## Crystals that contain indium: effective electron mass and band gap

The table lists the effective electron mass and band gap of 11 crystals that contain indium, calculated with PBE in GPAW 26.7.0. The geometries come from an earlier relaxation with PBE+D3(BJ). The mean atomic mass in the table is not a result of the calculations. It follows directly from the chemical formula.

```
crystal     structure  electron mass (mₑ)  band gap (eV)  mean atomic mass (u)
AlInAg2Cl8        P-1                0.58          1.883                    53
InAgCl4          C2/m                0.48          1.775                    61
ScInO3           P3m1                0.29          1.186                    42
GaInS2          P-3m1                0.17          1.003                    62
Ga3InSe2S2         Pm                0.14          0.972                    68
Ga2InSe2S          Cm                0.12          0.792                    74
GaInSeS           R3m                0.12          0.775                    74
Ga3InSe3S        P3m1                0.12          0.556                    74
In4Se3S          P3m1                0.09          0.447                    91
GaIn3Se3S        P3m1                0.09          0.403                    85
GaInSe2           R3m                0.08          0.343                    86
```

Of all crystals listed, AlInAg2Cl8 has the largest effective electron mass (0.58 mₑ), while GaInSe2 has the smallest effective electron mass (0.08 mₑ). There is a tendency for the band gap to be larger where the effective electron mass is larger. Separating the 7 crystals that contain selenium from the rest gives mean effective electron mass values of 0.11 mₑ and 0.38 mₑ, respectively.